The table lists effective electron mass, minimum direct gap and effective hole mass for 15 crystals of three elements. All values were calculated with PBEsol in SIESTA. Geometry: relaxed with HSE06 before the calculations shown here.

| crystal | structure | electron mass (mₑ) | minimum direct gap (eV) | hole mass (mₑ) |
|---|---|---|---|---|
| GaCuTe2 | I-42d | 0.04 | 0.340 | 0.108 |
| ScInS2 | P6_3/mmc | 0.39 | 1.375 | 0.287 |
| MgZnSe2 | I-42d | 0.14 | 1.996 | 0.357 |
| CuBSe2 | I-42d | 0.40 | 1.673 | 0.402 |
| Sr2MgSb2 | Cmc2_1 | 0.27 | 1.173 | 0.460 |
| HfCu2Se3 | C2/m | 0.97 | 0.716 | 0.474 |
| VAg3Te4 | P-43m | 2.44 | 0.497 | 0.503 |
| Ba3SnO4 | Amm2 | 1.07 | 2.356 | 0.685 |
| Sr3Al2O6 | I4/mmm | 0.53 | 2.139 | 1.062 |
| Li3VTe4 | P-43m | 1.83 | 1.109 | 1.089 |
| ZnSiN2 | Pna2_1 | 0.35 | 3.929 | 1.118 |
| NbBiO4 | I4_1/a | 0.94 | 3.090 | 1.286 |
| ScNbO4 | I4_1/a | 1.71 | 3.588 | 1.761 |
| Si2N2O | Cmc2_1 | 0.52 | 5.149 | 2.041 |
| YVO4 | I4_1/amd | 1.06 | 2.960 | 4.149 |

- The effective hole mass ranges from 0.108 mₑ for GaCuTe2 to 4.149 mₑ for YVO4.
- Sort the crystals by effective hole mass. The minimum direct gap then mostly rises along the list. So a larger effective hole mass tends to go with a larger minimum direct gap.
- The tendency does not hold for VAg3Te4 and ScInS2. The effective hole mass is 0.503 mₑ for VAg3Te4 and 0.287 mₑ for ScInS2. The minimum direct gap is 0.497 eV for VAg3Te4 and 1.375 eV for ScInS2, so smaller for VAg3Te4.
- 6 crystals here contain oxygen. Their mean effective hole mass is 1.831 mₑ. For the others, it is 0.533 mₑ.